The table lists the change in volume per atom and distance to the site's neighbours of 13 point defects in crystals that contain bismuth, calculated with LDA in CP2K 2026.2.

| crystal | crystal structure | defect | change in volume (%) | mean distance to neighbours (Å) |
|---|---|---|---|---|
| NaBi2 | cubic Laves | Pb-doped, cell of 24 atoms | 0.000 | 3.22 |
| AlBiO3 | R3c | In-doped, cell of 40 atoms | 4.191 | 2.10 |
| BiTe | P-3m1 | 5.56% Se | -1.134 | 2.91 |
| Bi2Sb4Te9 | P-1 | I-doped, cell of 30 atoms | 0.758 | 3.22 |
| BiSeI | Pnma | 25% As | -0.074 | 2.78 |
| Bi2Sb2Te5Se | Cm | Br-doped, cell of 30 atoms | -0.317 | 3.10 |
| Bi2S2O | P4/nmm | 12.5% Sb | -0.953 | 2.22 |
| GeBiSbTe4 | R3m | Se-doped, cell of 28 atoms | -1.010 | 2.86 |
| GeBi2Te2Se2 | R3m | As-doped, cell of 28 atoms | -1.240 | 2.98 |
| GeBi2Te4 | R-3m | 25% Hg | -2.952 | 3.04 |
| AlCdBiTe | R3m | P-doped, cell of 28 atoms | -2.358 | 2.44 |
| BiSb3Te5Se | R3m | I-doped, cell of 30 atoms | 0.933 | 3.19 |
| Bi4Se3 | R-3m | Te-doped, cell of 28 atoms | 1.313 | 3.03 |

Mean distance to the site's neighbours: 3.09 Å for the 4 crystals that contain antimony, 2.75 Å for the others. No clear link between change in volume per atom and distance to the site's neighbours appears in these data.